The following data cover 11 films with (11-20) faces. For each, the table gives the electron affinity and minimum direct gap, calculated with PBE in VASP 6.6.1.

\begin{tabular}{lrrrr}
\hline
crystal & crystal structure & film & electron affinity (eV) & minimum direct gap (eV) \\
\hline
Li2TaNbO6(11-20) & R-3 & 5.2 Å & 3.0 & 3.6 \\
Zn3Cd2Te2S3(11-20) & R3m & 4.2 Å & 3.4 & 2.3 \\
Al2CO(11-20) & P-6m2 & 10.4 Å & 2.9 & 2.3 \\
ScGaN2(11-20) & P3m1 & 8.4 Å & 2.6 & 1.8 \\
In2SbAs(11-20) & R3m & 4.5 Å & 3.7 & 1.5 \\
LiGaSe2(11-20) & – & 8 Å, Se at the surface & 4.4 & 1.3 \\
Cd2AgAuSb2(11-20) & R3m & 4.7 Å & 3.6 & 1.2 \\
GaIn4P5(11-20) & R3m & 6.2 Å & 4.5 & 0.9 \\
CdSnTe3(11-20) & R3m & 8.9 Å & 4.0 & 0.9 \\
GaAlSb2(11-20) & R3m & 13.2 Å & 4.0 & 0.8 \\
InBPN(11-20) & P3m1 & 10.1 Å & 4.3 & 0.3 \\
\hline
\end{tabular}

The electron affinity and the minimum direct gap tend to run in opposite directions here. Where the electron affinity is larger, the minimum direct gap is mostly smaller. Compare LiGaSe2(11-20) with CdSnTe3(11-20): the electron affinity of LiGaSe2(11-20) is larger (4.4 eV against 4.0 eV), while its minimum direct gap is larger (1.3 eV against 0.9 eV). This runs against the tendency. For the 3 crystals that contain indium, the mean electron affinity comes to 4.2 eV. The remaining crystals give a mean of 3.5 eV.